### Calculated density of states near the Fermi level and work function of films that contain phosphorus

Below are density of states near the Fermi level and work function for 8 films that contain phosphorus. These are calculated values, obtained with PBEsol in SIESTA 5.4.2. Before these calculations, all structures had been relaxed with PBE.

| crystal | crystal structure | film | DOS within 0.2 eV of the Fermi level (states/eV per atom) | work function (eV) |
|---|---|---|---|---|
| WP(001) | Pnma | 6.3 Å | 0.834 | 4.926 |
| Ta2AsP(010) | Imm2 | 6.8 Å | 0.525 | 4.630 |
| ScAl2P3(11-20) | P-6m2 | 7.3 Å | 0.269 | 4.616 |
| MoP(11-20) | WC type | 14.6 Å | 0.717 | 4.571 |
| TaNbAsP(010) | Imm2 | 6.8 Å | 0.595 | 4.507 |
| Ru2AsP(010) | Pmc2_1 | 6.5 Å | 0.581 | 4.066 |
| NbP(11-20) | WC type | 10.0 Å | 0.561 | 3.941 |
| Sc3PSe2(110) | – | 12 Å, P at the surface | 0.606 | 3.607 |

We find no clear trend of the density of states near the Fermi level with the work function in this set. Of all crystals listed, WP(001) has the largest work function (4.926 eV) and Sc3PSe2(110) the smallest (3.607 eV).